### Drude plasma energy and shear modulus of crystals that contain rhodium

For 15 crystals that contain rhodium, the Drude plasma energy and shear modulus were calculated with PBEsol. The calculations were run in GPAW, and the results are collected in the table below.

| crystal | Drude plasma energy (eV) | shear modulus (GPa) |
|---|---|---|
| YRh (CsCl type) | 4.35 | 37 |
| RhTe (NiAs type) | 5.87 | 38 |
| Li2AlRh (F-43m) | 6.50 | 39 |
| TiAl2Rh (P3m1) | 3.70 | 59 |
| Cu3Rh (Cmmm) | 5.87 | 67 |
| TiAl2Rh (P4/mmm) | 4.78 | 68 |
| Al2NiRh (P4/mmm) | 5.26 | 84 |
| FeRh (CsCl type) | 5.82 | 86 |
| AlNiRh (P3m1) | 5.26 | 89 |
| MnRh (CsCl type) | 6.01 | 95 |
| TaRh (P4/mmm) | 7.44 | 95 |
| AlRh (CsCl type) | 4.91 | 96 |
| AgRh3 (P4/mmm) | 6.40 | 106 |
| NbCo2Rh (P4/mmm) | 4.78 | 150 |
| TaRh3 (Cu3Au type) | 5.57 | 167 |

In this table, the Drude plasma energy and the shear modulus show no clear relation. The shear modulus ranges from 37 GPa for YRh to 167 GPa for TaRh3. The Drude plasma energy hardly separates Li2AlRh (6.50 eV) from AgRh3 (6.40 eV). The shear modulus does, with 39 GPa against 106 GPa.